### Volume per atom and density for crystals that contain zirconium

We calculated the volume per atom and density of 9 crystals that contain zirconium. The method was PBE, and the program was VASP 6.6.1. The results are in the table. We did not calculate the mean atomic mass. We read it off the chemical formula.

```
crystal             mean atomic mass (u)  volume per atom (Å³)  density (g/cm³)
ZrSb4S3 (C2/m)                     84.31                  26.3              5.3
ZrBr3 (P-31m)                      82.73                  32.2              4.3
Zr4F (Im-3m)                       76.78                  21.2              6.0
Zr4B (P-3m1)                       75.14                  20.7              6.0
ZrTlF3 (P4bm)                      70.52                  17.2              6.8
Zr4Si3 (P6/mmm)                    64.16                  21.4              5.0
Zr3F2 (I4/mmm)                     62.33                  17.8              5.8
ZrB2 (cubic Laves)                 37.61                  10.5              6.0
ZrF3 (Cmmm)                        37.05                  10.2              6.0
```

A higher density generally went with a smaller volume per atom. This was a tendency, not a strict rule. Zr4F went against this. Its density was higher than that of Zr3F2 (6.0 g/cm³ against 5.8 g/cm³). Yet its volume per atom was larger: 21.2 Å³ against 17.8 Å³.

Zr4F was denser than Zr3F2. This held even though Zr4F had the larger volume per atom. Its atoms weighed more on average: 76.78 u compared with 62.33 u. With density equal to mean atomic mass over volume per atom, that was enough. ZrTlF3 was another exception. Its density was higher than that of ZrF3 (6.8 g/cm³ against 6.0 g/cm³). Yet its volume per atom was larger than that of ZrF3 (17.2 Å³ against 10.2 Å³). Heavier atoms made ZrTlF3 the denser crystal. Their mean mass was 70.52 u, against 37.05 u for ZrF3. The larger volume per atom of ZrTlF3 did not outweigh this. Density is mean atomic mass over volume per atom. ZrTlF3 had the highest density in the table, 6.8 g/cm³. ZrBr3 had the lowest, 4.3 g/cm³.